The following ionisation energy and band gap of 15 films with (110) faces were calculated with GPAW at the r2SCAN level. The crystal structures were relaxed beforehand with PBE.

```
crystal,crystal structure,film,ionisation energy (eV),band gap (eV)
GeSn(110),zinc blende,"11.0 Å, H-capped",4.608,0.593
LiAgSi4N6(110),–,"9 Å, Ag at the surface",4.750,2.269
ZrGeTe4(110),Cmc2_1,7.7 Å,4.897,0.516
InCuTe2(110),I-42d,6.7 Å,5.016,0.709
InAs(110),zinc blende,8.7 Å,5.166,1.071
SiGe(110),zinc blende,"4.0 Å, H-capped",5.206,2.421
SiC(110),zinc blende,"9.3 Å, H-capped",5.293,2.434
SiGeSn2(110),C2/m,"6.1 Å, H-capped",5.303,1.868
GaAs(110),zinc blende,4.1 Å,5.522,1.843
GaP(110),zinc blende,9.7 Å,5.613,1.319
AlAs(110),zinc blende,8.1 Å,5.667,1.511
SiSe2(110),I-42d,10.0 Å,6.460,2.245
BeS(110),zinc blende,15.5 Å,6.780,3.275
BN(110),zinc blende,16.6 Å,6.953,3.119
ScPO4(110),I4_1/amd,9.4 Å,8.214,4.602
```

Among these crystals, the largest band gap belongs to ScPO4(110) and the smallest band gap to ZrGeTe4(110). Where the ionisation energy is higher, the band gap is mostly larger too. The tendency does not hold for GaP(110) and LiAgSi4N6(110). With a higher ionisation energy (5.613 eV against 4.750 eV), GaP(110) still has a smaller band gap (1.319 eV against 2.269 eV). AlAs(110) and SiGe(110) likewise break the trend. The ionisation energy of AlAs(110) is higher, at 5.667 eV compared with 5.206 eV, whereas its band gap is smaller: 1.511 eV against 2.421 eV for SiGe(110).